**Crystals of three elements: band gaps**

Below you'll find 11 crystals of three elements with their band gaps. These are calculated values. The method was PBEsol0, run in the unnamed plane-wave code. Before these calculations, the structures were relaxed with PBEsol. The mean atomic mass column comes straight from the formula, not from any calculation.

| crystal | structure | mean atomic mass (u) | band gap (eV) |
|---|---|---|---|
| Pb3Te2S | Cmcm | 151.48 | 1.264 |
| Cd2HgSe3 | P3m1 | 110.39 | 1.179 |
| HfPbN2 | Ima2 | 103.43 | 3.555 |
| Y4InN5 | R-3m | 54.05 | 2.260 |
| InFeO3 | R32 | 43.73 | 4.402 |
| AlCuS2 | I-42d | 38.66 | 3.724 |
| Sc3InN4 | C2/c | 38.21 | 2.822 |
| Na5BrCl4 | I4/mmm | 33.67 | 6.647 |
| ScNbO4 | I-4m2 | 33.64 | 4.200 |
| MgCr2O4 | I4_1/amd | 27.47 | 5.165 |
| Li3PS4 | I-42m | 22.50 | 4.644 |

Crystals with a higher mean atomic mass mostly have a smaller band gap. It is a tendency, not a strict rule. Against this, InFeO3 has a higher mean atomic mass than Sc3InN4 (43.73 u against 38.21 u). Its band gap, 4.402 eV, is larger than that of Sc3InN4, 2.822 eV. Na5BrCl4 has a mean atomic mass of 33.67 u and ScNbO4 one of 33.64 u, nearly the same. The band gap is 6.647 eV for Na5BrCl4 but 4.200 eV for ScNbO4. The largest band gap belongs to Na5BrCl4, with 6.647 eV. The smallest belongs to Cd2HgSe3, with 1.179 eV.